The values below are calculated with HISS in the unnamed plane-wave code and cover the density and band gap of 10 crystals that contain tellurium.

| crystal | structure | density (g/cm³) | band gap (eV) |
|---|---|---|---|
| MgTe | NiAs type | 4.84 | 1.8 |
| AgInTe2 | I-42d | 5.88 | 1.4 |
| MgAg2SnTe3S | Cc | 5.22 | 1.2 |
| Pb2TeSe | Pmmm | 8.13 | 0.8 |
| Pb6Te3SeS2 | Pmmm | 7.94 | 0.7 |
| AlGa2Cd3Bi3Te3 | Cm | 6.36 | 0.2 |
| NiTeSe | P3m1 | 7.17 | 0.0 |
| NiTe | NiAs type | 8.74 | 0.0 |
| MgNi2Te3 | P6_322 | 7.10 | 0.0 |
| NbTe | NiAs type | 8.75 | 0.0 |

The density and the band gap run in opposite directions, with a higher density generally going with a smaller band gap. Pb2TeSe departs from this trend: its density is higher than that of MgNi2Te3 (8.13 g/cm³ against 7.10 g/cm³), yet its band gap is larger (0.8 eV against 0.0 eV). Averaged over the 3 crystals that contain nickel, the band gap is 0.0 eV, compared with 0.9 eV for the rest.